Calculated values of density, elastic constant C33 and elastic constant C11 follow for 10 crystals that contain phosphorus. Method: PET-MAD-S 1.6+D3(BJ). Program: UPET.

```
crystal    structure  density (g/cm³)  C33 (GPa)  C11 (GPa)
Rb5PF2        P4/mmm              3.0         23      37.25
SnPbSbP          R3m              5.5         26      54.42
Sn2AsP           R3m              4.5         30      74.72
YGaP2           P3m1              3.6        125      81.72
MgZnPF         P-6m2              3.4        171      91.67
HfPI            P3m1              6.9         39      96.75
Al5Sb2P3         R3m              3.3        143     119.49
Al5SbAs3P        R3m              3.7        139     122.21
Ga5Sb2P3         R3m              4.9        144     122.50
GaBP2            R3m              3.8        292     216.78
```

HfPI has the highest density in the table, at 6.9 g/cm³, and Rb5PF2 the lowest, at 3.0 g/cm³. The density and the elastic constant C11 appear unrelated across this table.